# Calculated band gap and ionisation energy of films that contain germanium

The table lists the band gap and ionisation energy of 7 films that contain germanium, as calculated with RPBE in GPAW 26.7.0. The calculations were performed on structures relaxed in advance with PBEsol.

```
crystal         crystal structure             film  band gap (eV)  ionisation energy (eV)
Li2GeO3(100)               Cmc2_1            4.8 Å          3.790                   5.922
GeO2(001)                    Pbcn            4.8 Å          3.566                   8.154
TiGeO4(010)                  Cmmm           12.9 Å          1.446                   7.615
Si2GeSn(11-20)               P3m1  8.1 Å, H-capped          1.428                   4.694
GeSnO4(010)                  Cmmm           13.1 Å          1.049                   7.271
SnGeSiC(11-20)               P3m1            3.7 Å          0.791                   4.688
Si5Ge2C3(100)                  C2           15.3 Å          0.425                   4.493
```

Crystals with a higher ionisation energy mostly have a larger band gap as well. One exception is given by TiGeO4(010) and Li2GeO3(100), with values of ionisation energy of 7.615 eV and 5.922 eV and values of band gap of 1.446 eV and 3.790 eV. Here the crystal with the higher ionisation energy, TiGeO4(010), has the smaller band gap.